Table: formation energy, lattice parameter a and band gap for crystals of space group P-6 that contain sulfur

Below are 10 crystals of space group P-6 that contain sulfur with their formation energy, lattice parameter a and band gap. The values were calculated with PBEsol, using VASP. The mean atomic mass is not an output of the calculations but is fixed by the formula.

| crystal | formation energy (eV/atom) | mean atomic mass (u) | a (Å) | band gap (eV) |
|---|---|---|---|---|
| Y3AgTeSeS3 | -1.154 | 75.26 | 9.333 | 1.613 |
| Hf6FeTeS | -0.618 | 142.94 | 7.487 | 0.000 |
| Hf3AsPS3 | -1.184 | 92.19 | 7.066 | 0.000 |
| Ti6FeTeS | -0.665 | 55.86 | 6.977 | 0.000 |
| NaY3TeSeS3 | -1.332 | 65.83 | 9.540 | 1.336 |
| Zr6FeTeS | -0.722 | 84.76 | 7.547 | 0.000 |
| LiY3TeSeS3 | -1.381 | 64.05 | 9.307 | 1.565 |
| Y3CuTeSeS3 | -1.189 | 70.33 | 9.134 | 1.601 |
| KY3TeSeS3 | -1.322 | 67.62 | 9.750 | 1.057 |
| Na2Sr2CS | -0.244 | 44.22 | 7.211 | 0.000 |

With one element replaced by the next down its group, the band gap falls throughout: LiY3TeSeS3 1.565 eV, NaY3TeSeS3 1.336 eV, KY3TeSeS3 1.057 eV. There is a tendency for the lattice parameter a to be larger in crystals whose band gap is larger. Y3CuTeSeS3 and KY3TeSeS3 go against this. The band gap of Y3CuTeSeS3 is larger (1.601 eV against 1.057 eV), but its lattice parameter a is smaller (9.134 Å against 9.750 Å). Split the table by whether the crystals contain selenium: the 5 that do average 1.434 eV in band gap, the others 0.000 eV.